Here we present maximum gap near the Fermi level and substitution energy for 7 aluminium-doped crystals, all calculated with PBE in Quantum ESPRESSO 7.5.

```
crystal,crystal structure,defect,max. gap near the Fermi level (eV),substitution energy (eV)
BaLaGaO4,P2_12_12_1,"Al-doped, cell of 28 atoms",4.04,-2.8
Mg2CdAsP,P3m1,"Al-doped, cell of 30 atoms",0.57,-0.2
ScTaPb2O6,Amm2,"Al-doped, cell of 30 atoms",1.88,-0.5
PbTiO3,I4/m,"Al-doped, cell of 40 atoms",2.44,-1.6
Si3GeSn2N8,Imm2,"Al-doped, cell of 28 atoms",1.25,0.0
Si4Ge,R3m,"Al-doped, cell of 30 atoms",0.46,0.7
GeSnO4,Cmmm,"Al-doped, cell of 24 atoms",1.13,-1.9
```

Al-doped BaLaGaO4 shows the largest maximum gap near the Fermi level in the table, at 4.04 eV, while Al-doped Si4Ge shows the smallest, at 0.46 eV. As a general tendency, the substitution energy is lower in crystals whose maximum gap near the Fermi level is larger. An exception appears for Al-doped ScTaPb2O6 and Al-doped GeSnO4, where Al-doped ScTaPb2O6 has the larger maximum gap near the Fermi level (1.88 eV against 1.13 eV) but a higher substitution energy (-0.5 eV against -1.9 eV). The defects carry no charge, and their energies are taken relative to the pure elements as the source and sink of atoms.